**Crystals of space group P4/mmm: density and mean nearest-neighbour distance**

For 14 crystals of space group P4/mmm, the density and mean nearest-neighbour distance were calculated with r2SCAN+D3(BJ), using the unnamed code, and the results are collected in the following table. Unlike the other columns, the mean atomic mass is not calculated but taken from the formula.

<table>
<tr><th>crystal</th><th>density (g/cm³)</th><th>mean atomic mass (u)</th><th>mean nearest-neighbour distance (Å)</th></tr>
<tr><td>Li2ClF</td><td>2.26</td><td>17</td><td>2.28</td></tr>
<tr><td>ScAlN2</td><td>4.19</td><td>25</td><td>2.14</td></tr>
<tr><td>SrZrAl2O6</td><td>5.51</td><td>33</td><td>1.97</td></tr>
<tr><td>LiLaTi2O6</td><td>4.88</td><td>34</td><td>2.07</td></tr>
<tr><td>LaTi2AgO6</td><td>6.27</td><td>44</td><td>2.08</td></tr>
<tr><td>Ba2HfTiO6</td><td>7.33</td><td>60</td><td>2.18</td></tr>
<tr><td>KNaTa2S6</td><td>4.61</td><td>62</td><td>2.60</td></tr>
<tr><td>InAgO2</td><td>7.39</td><td>64</td><td>2.21</td></tr>
<tr><td>AlAuO2</td><td>8.56</td><td>64</td><td>2.00</td></tr>
<tr><td>ScAuO2</td><td>8.08</td><td>68</td><td>2.17</td></tr>
<tr><td>TiAlRu2</td><td>8.42</td><td>69</td><td>2.60</td></tr>
<tr><td>GaAuO2</td><td>9.51</td><td>75</td><td>2.06</td></tr>
<tr><td>InAuO2</td><td>9.74</td><td>86</td><td>2.21</td></tr>
<tr><td>BaSrTe2</td><td>4.95</td><td>120</td><td>3.43</td></tr>
</table>

In general, a higher density goes together with a higher mean atomic mass. Not every pair follows this pattern. For AlAuO2 the density is 8.56 g/cm³ and for BaSrTe2 it is 4.95 g/cm³, so AlAuO2 has the higher density, yet the mean atomic mass of AlAuO2, 64 u, is lower than the 120 u of BaSrTe2. The volume per atom of BaSrTe2 is 40.30 Å³, whereas that of AlAuO2 is 12.42 Å³. This difference outweighs the heavier atoms of BaSrTe2 and makes it the less dense crystal. The density increases at every step of the series AlAuO2 8.56 g/cm³, GaAuO2 9.51 g/cm³, InAuO2 9.74 g/cm³, in which one element is replaced by the next one down its group.